Results: mean nearest-neighbour distance, minimum direct gap, effective hole mass and formation energy for crystals of space group Cm that contain oxygen

The table below lists the mean nearest-neighbour distance, minimum direct gap, effective hole mass and formation energy of 6 crystals of space group Cm that contain oxygen, which I calculated with LDA in SIESTA. These calculations do not tell me whether all of these crystals can be made. Some of them exist only on paper.

<table>
<tr><th>crystal</th><th>mean nearest-neighbour distance (Å)</th><th>minimum direct gap (eV)</th><th>hole mass (mₑ)</th><th>formation energy (eV/atom)</th></tr>
<tr><td>Sc2InBiO6</td><td>2.0954</td><td>2.61</td><td>1.628</td><td>-2.81</td></tr>
<tr><td>Mg2Zn5CdO8</td><td>1.9581</td><td>0.99</td><td>0.784</td><td>-2.00</td></tr>
<tr><td>Mg3CdO4</td><td>2.0504</td><td>1.55</td><td>2.241</td><td>-2.64</td></tr>
<tr><td>MgZnO2</td><td>1.9494</td><td>2.07</td><td>0.835</td><td>-2.38</td></tr>
<tr><td>Li3TaNb2O9</td><td>1.9123</td><td>3.06</td><td>1.549</td><td>-2.92</td></tr>
<tr><td>CdSn5O6</td><td>2.1907</td><td>1.24</td><td>1.056</td><td>-1.53</td></tr>
</table>

Sorting by formation energy roughly reverses the order by minimum direct gap, since higher formation energies tend to come with smaller minimum direct gaps. An exception is MgZnO2: its formation energy is higher than that of Mg3CdO4 (-2.38 eV/atom against -2.64 eV/atom), yet its minimum direct gap is larger (2.07 eV against 1.55 eV). I get the largest minimum direct gap for Li3TaNb2O9, at 3.06 eV, and the smallest minimum direct gap for Mg2Zn5CdO8, at 0.99 eV. The 3 crystals that contain cadmium have a mean minimum direct gap of 1.26 eV, the others one of 2.58 eV.